Point defects in crystals that contain iron: maximum atomic spin moment and density of states near the Fermi level

To get a feel for how such data can be read, we start from a table of 12 point defects in crystals that contain iron. Their maximum atomic spin moment and density of states near the Fermi level were calculated with r2SCAN+rVV10 in the unnamed code. For these calculations we started from crystal structures that had been relaxed with r2SCAN.

| crystal | crystal structure | defect | max. spin moment of an atom (μB) | DOS within 0.4 eV of the Fermi level (states/eV per atom) |
|---|---|---|---|---|
| ThAl8Fe4 | I4/mmm | Fe-on-Al antisite (14-fold site), cell of 26 atoms | 2.86 | 0.51 |
| BaFe2As2 | I4/mmm | Fe-on-As antisite, cell of 25 atoms | 2.95 | 0.67 |
| Fe7Pt | Im-3m | N interstitial, cell of 33 atoms | 2.98 | 0.51 |
| Ba2FeBiO6 | Fm-3m | H interstitial, cell of 31 atoms | 3.23 | 0.13 |
| FeNi | P4/mmm | Cu-doped, cell of 32 atoms | 3.03 | 0.62 |
| Fe6Si | R-3m | far pair of Ru dopants, cell of 28 atoms | 2.76 | 0.61 |
| Fe6Ge2B | P-62m | Sb-doped, cell of 27 atoms | 2.57 | 0.46 |
| Fe2As | P4/nmm | Pt-doped, cell of 24 atoms | 3.00 | 0.56 |
| AlFe3 | Fm-3m | Ru-doped, cell of 32 atoms | 2.71 | 0.76 |
| Ga5Fe3Co8 | R-3m | Ga-on-Fe antisite (site 1 of 2), cell of 48 atoms | 3.00 | 0.52 |
| FeIr4 | I4/m | Zn-doped, cell of 30 atoms | 3.23 | 0.76 |
| Sr2Fe2Se2OF2 | I4/mmm | Fe vacancy, cell of 35 atoms | 3.63 | 0.19 |

Knowing the maximum atomic spin moment of a crystal in this table does not tell us much about its density of states near the Fermi level, since the two show no clear relation here.